This table covers 9 point defects in crystals that contain germanium. The distance to the site's neighbours, change in volume per atom and maximum gap near the Fermi level shown for each were calculated with PBE, with GPAW as the code.

| crystal | crystal structure | defect | mean distance to neighbours (Å) | change in volume (%) | max. gap near the Fermi level (eV) |
|---|---|---|---|---|---|
| SiGeSn2O8 | Pm | 12.5% Al | 1.9436 | -1.565 | 1.5 |
| Si7Ge | P-43m | Al-doped, cell of 64 atoms | 2.4318 | 0.192 | 0.4 |
| Ge3N4 | P6_3/m | Al-doped, cell of 28 atoms | 1.8662 | 0.252 | 1.9 |
| Si5Ge | P-3m1 | Sb-doped, cell of 36 atoms | 2.5839 | 0.922 | 0.5 |
| Si3Ge2 | R-3m | Sb-doped, cell of 30 atoms | 2.6408 | 1.705 | 0.4 |
| Ge5SnN8 | R-3m | O-doped, cell of 28 atoms | 2.1304 | 1.734 | 0.5 |
| SiGe | Cm | In-doped, cell of 30 atoms | 2.5706 | 2.094 | 0.4 |
| GeSiC2 | R3m | In-doped, cell of 28 atoms | 2.2091 | 2.893 | 0.3 |
| Si2Ge3SnN8 | Pm | Bi-doped, cell of 28 atoms | 2.1675 | 3.587 | 0.8 |

Looking at the maximum gap near the Fermi level, Al-doped Ge3N4 comes out on top with 1.9 eV, and In-doped GeSiC2 comes last with 0.3 eV. There is a tendency for a larger maximum gap near the Fermi level to come with a smaller distance to the site's neighbours, with some exceptions. The trend does not hold for Sb-doped Si5Ge and In-doped GeSiC2. The maximum gap near the Fermi level is 0.5 eV for Sb-doped Si5Ge and 0.3 eV for In-doped GeSiC2, while the distance to the site's neighbours is 2.5839 Å for Sb-doped Si5Ge, which is larger than the 2.2091 Å of In-doped GeSiC2.